## Calculated surface energy and mean nearest-neighbour distance of films that contain cadmium

Here we compare 8 films that contain cadmium. For each, the table gives the surface energy and mean nearest-neighbour distance. These were calculated with PET-OMAD-S, using UPET 0.3.1.

| crystal | crystal structure | film | surface energy (J/m²) | mean nearest-neighbour distance (Å) |
|---|---|---|---|---|
| CdHgTeS(11-20) | P3m1 | 4.4 Å | 0.16 | 2.53 |
| Be2Cd2HgTe5(11-20) | R3m | 8.6 Å | 0.17 | 2.58 |
| Cd5Te3Se2(100) | I-4m2 | 9.0 Å | 0.27 | 2.67 |
| Zn4CdTe5(100) | I-4m2 | 6.6 Å | 0.32 | 2.62 |
| Cd2Pb3Te5(100) | C2/m | 19.2 Å | 0.36 | 2.96 |
| CdPbSeS(11-20) | R3m | 6.1 Å | 0.36 | 2.60 |
| BaCd2Sb2(10-11) | P-3m1 | 3.7 Å | 0.37 | 2.91 |
| CdO(001) | rock salt | 4.7 Å | 0.64 | 2.33 |

There is no clear tendency linking the mean nearest-neighbour distance to the surface energy here. Among the crystals that contain tellurium, 5 in all, the mean surface energy is 0.26 J/m². Among the remaining ones it is 0.46 J/m².